The values in the table come from MACE-MPA-0+D3(BJ) calculations in MACE and give the volume per atom, formation energy and density of 9 crystals of space group P-4m2. The formula fixes the mean atomic mass, so this column does not depend on the calculations.

| crystal | mean atomic mass (u) | volume per atom (Å³) | formation energy (eV/atom) | density (g/cm³) |
|---|---|---|---|---|
| GaInSb2 | 107 | 31.63 | −0.069 | 5.6 |
| Zr3HfSe8 | 90 | 23.20 | −1.095 | 6.5 |
| InCuSe2 | 84 | 24.37 | −0.411 | 5.7 |
| Ga2SbP | 73 | 24.07 | −0.215 | 5.0 |
| Zr3HfS8 | 59 | 20.25 | −1.460 | 4.8 |
| Zr3HfO8 | 48 | 11.42 | −3.609 | 7.0 |
| TaAlO4 | 45 | 9.97 | −2.958 | 7.5 |
| Zr3TiO8 | 37 | 11.16 | −3.405 | 5.6 |
| ZrSiO4 | 31 | 10.35 | −2.771 | 4.9 |

Where the volume per atom is larger, the mean atomic mass is mostly higher too. An exception is InCuSe2: its volume per atom of 24.37 Å³ is larger than that of Zr3HfSe8 (23.20 Å³), while its mean atomic mass of 84 u is lower than that of Zr3HfSe8 (90 u).